# The maximum gap near the Fermi level and maximum shift of a host atom of point defects in crystals that contain nitrogen

For 14 point defects in crystals that contain nitrogen, the table gives the maximum gap near the Fermi level and maximum shift of a host atom as calculated with PBE. The calculations were run in VASP.

| crystal | crystal structure | defect | max. gap near the Fermi level (eV) | max. shift of a host atom (Å) |
|---|---|---|---|---|
| Al3Ga2InN6 | Cm | Ga-on-Al antisite (site 1 of 3), cell of 36 atoms | 1.923 | 0.06 |
| AlGa6InN8 | Cm | Al-on-Ga antisite (site 1 of 6), cell of 32 atoms | 1.447 | 0.06 |
| ZnSiN2 | P3m1 | Zn vacancy, cell of 35 atoms | 0.765 | 0.09 |
| Y9Sc2InN12 | C2/m | Sc-on-Y antisite (site 2 of 4), cell of 24 atoms | 0.487 | 0.10 |
| YAl2InN4 | P3m1 | F interstitial, cell of 33 atoms | 1.582 | 0.12 |
| Si3Ge3N8 | R3 | N vacancy (next to 3 Ge), cell of 27 atoms | 1.507 | 0.13 |
| Sc3AlN4 | C2/m | Sc vacancy (site 1 of 2), cell of 31 atoms | 0.815 | 0.13 |
| GaAlN2 | P3m1 | Cu interstitial, cell of 37 atoms | 2.333 | 0.15 |
| AlGa4InN6 | P3m1 | N vacancy (site 5 of 6), cell of 35 atoms | 0.776 | 0.17 |
| Si2GeN4 | Pm | Si vacancy (site 2 of 4), cell of 27 atoms | 2.476 | 0.20 |
| InAlN2 | Pmc2_1 | In-on-Al antisite, cell of 32 atoms | 1.160 | 0.23 |
| Si5GeN8 | I-4 | O interstitial, cell of 29 atoms | 3.134 | 0.52 |
| GaN | rock salt | O interstitial, cell of 33 atoms | 0.656 | 0.70 |
| YSc2InN4 | Pmm2 | In interstitial, cell of 33 atoms | 0.605 | 1.45 |

Knowing the maximum shift of a host atom of a crystal in this set says little about its maximum gap near the Fermi level. Among the crystals, 3 contain scandium. Their mean maximum shift of a host atom is 0.56 Å, compared with 0.22 Å for the remaining ones.